# Table of calculated density, c-axis lattice thermal conductivity at 300 K and minimum optical phonon frequency for crystals of space group R3m that contain nitrogen

We calculated the density, c-axis lattice thermal conductivity at 300 K and minimum optical phonon frequency of 8 crystals of space group R3m that contain nitrogen using r2SCAN as implemented in the unnamed plane-wave code, and the results are collected in the following table.

```
crystal	density (g/cm³)	c-axis lattice thermal conductivity at 300 K (W/(m K))	min. optical phonon at Γ (cm⁻¹)
Ga2In5N7	6.690	34.40	42
InN	6.854	68.91	54
AlIn4N5	6.352	32.93	55
Al2In3N5	5.783	22.50	58
GaN	6.113	137.93	90
AlGa4N5	5.581	88.28	92
Sc3AlInN5	5.228	6.97	104
Ga3AlN4	5.446	87.34	108
```

Across the table, the density generally runs opposite to the minimum optical phonon frequency: where the minimum optical phonon frequency is higher, the density is usually lower. For InN and Ga2In5N7 the tendency does not hold. With 54 cm⁻¹, the minimum optical phonon frequency of InN is higher than the 42 cm⁻¹ of Ga2In5N7, yet its density, 6.854 g/cm³, is higher than 6.690 g/cm³.

The highest density in the table is found for InN, at 6.854 g/cm³, and the lowest for Sc3AlInN5, at 5.228 g/cm³. For the 5 crystals that contain aluminium, the mean density amounts to 5.678 g/cm³, whereas the other crystals have a mean of 6.552 g/cm³.